# Sheets that contain tin: minimum direct gap and ionisation energy

The following table gathers 16 sheets that contain tin. For each of them, the minimum direct gap and ionisation energy were obtained by calculation with HSE06 in VASP 6.6.1. All crystal structures were first relaxed with a different method, namely PBE, and then used in these calculations.

```
crystal     minimum direct gap (eV)  ionisation energy (eV)
MgSnBr6                        3.16                     8.2
CdSnBr6                        3.09                     8.1
PtSn2S6                        2.76                     7.0
PtSnS4                         2.64                     6.8
SnS2                           2.64                     7.4
Hg2SnBr6                       2.63                     7.0
ZrSn2S6                        1.92                     7.5
HfSnS4                         1.84                     7.3
ZrTiSnS6                       1.84                     7.0
SnSe2                          1.77                     6.6
Zr2PtSnS8                      1.74                     7.0
Sn2SeS                         1.74                     4.7
Sn2Se3S                        1.48                     6.7
ZrHfSnSe6                      1.27                     6.4
GeSnSe4                        1.01                     6.3
Zr2PtSnSe8                     0.93                     6.1
```

- The largest minimum direct gap in the table belongs to MgSnBr6 (3.16 eV), the smallest to Zr2PtSnSe8 (0.93 eV).
- The minimum direct gap tends to follow the ionisation energy. Crystals whose ionisation energy is higher mostly show a larger minimum direct gap, though not in every case.
- One departure from the rule is found in ZrSn2S6, whose ionisation energy of 7.5 eV is higher than the 7.0 eV of PtSn2S6, while its minimum direct gap of 1.92 eV is smaller than the 2.76 eV of PtSn2S6.
- It is useful to split the table. The 3 crystals that contain bromine average 2.96 eV in minimum direct gap, while the others average 1.81 eV.
- PtSnS4 and Sn2Se3S have nearly the same ionisation energy, 6.8 eV and 6.7 eV, but clearly different minimum direct gap: 2.64 eV for PtSnS4 and 1.48 eV for Sn2Se3S.